### Values of volume per atom and lattice parameter c calculated for crystals with the wurtzite structure

Listed below are the volume per atom and lattice parameter c of 10 crystals with the wurtzite structure, as calculated with MS2 using GPAW.

| crystal | volume per atom (Å³) | c (Å) |
|---|---|---|
| CdTe | 34.21 | 7.519 |
| CuBr | 22.63 | 6.583 |
| SiGe | 21.38 | 6.456 |
| GaP | 20.72 | 6.380 |
| LiCl | 20.21 | 6.204 |
| InN | 15.51 | 5.713 |
| BAs | 13.59 | 5.559 |
| GaN | 11.83 | 5.245 |
| SiC | 10.38 | 5.057 |
| BN | 5.85 | 4.198 |

No crossing is found between the two rankings: the crystals appear in the same order whether sorted by lattice parameter c or by volume per atom. When the crystals are divided according to whether they contain nitrogen, the mean volume per atom is 11.06 Å³ for the 3 that do and 20.45 Å³ for those that do not. The largest volume per atom in the table is found for CdTe, at 34.21 Å³, and the smallest for BN, at 5.85 Å³.